## Calculated electron–phonon coupling constant and bulk modulus of crystals that contain niobium

We calculated the electron–phonon coupling constant and bulk modulus of 6 crystals that contain niobium with PBEsol, using the unnamed code, and collect the results here.

```
crystal,electron–phonon coupling λ,bulk modulus (GPa)
NbCu2Ir (P4/mmm),0.815,217
HfNbC2 (P4/mmm),0.609,284
Nb2W2CN (P4mm),0.531,316
Ti2TaNbC4 (P4/mmm),0.492,302
Nb2PtSi2 (Immm),0.296,221
TiNbRhMo (F-43m),0.288,223
```

The bulk modulus is highest for Nb2W2CN, with 316 GPa, and lowest for NbCu2Ir, with 217 GPa. Knowing the bulk modulus of a crystal here tells you little about its electron–phonon coupling constant. Averaged over the 3 crystals that contain carbon, the bulk modulus is 301 GPa. For the rest of the table it is 220 GPa.